Minimum direct gap and lattice parameter a for crystals of space group P3m1 that contain sulfur

Listed: minimum direct gap and lattice parameter a of 13 crystals of space group P3m1 that contain sulfur. All values were calculated with PBEsol+D3(BJ) in SIESTA 5.4.2.

```
crystal     minimum direct gap (eV)   a (Å)
Zn3Cd3Te5S                     0.58  4.3287
Zn3Pb3Te5S                     1.22  4.3235
Mg3Zn3Te5S                     1.43  4.3151
Na3LiS4                        1.14  4.2898
Cd2SeS                         0.74  4.1798
Cd8SeS7                        0.88  4.1239
Cd2HgS3                        0.58  4.1137
Mg2SeS                         2.70  4.0935
MgCdS2                         2.13  4.0412
MgS                            3.43  3.9971
CdZnS2                         1.56  3.9213
Zn2SeS                         1.60  3.8741
Al4Se3S                        2.27  3.6580
```

The lattice parameter a and the minimum direct gap tend to move in opposite directions. An exception is Zn3Pb3Te5S: its lattice parameter a is larger than that of Cd2HgS3 (4.3235 Å against 4.1137 Å), yet its minimum direct gap is larger (1.22 eV against 0.58 eV).

Calculations like these leave open whether all of the crystals can be made, and some of them exist only on paper.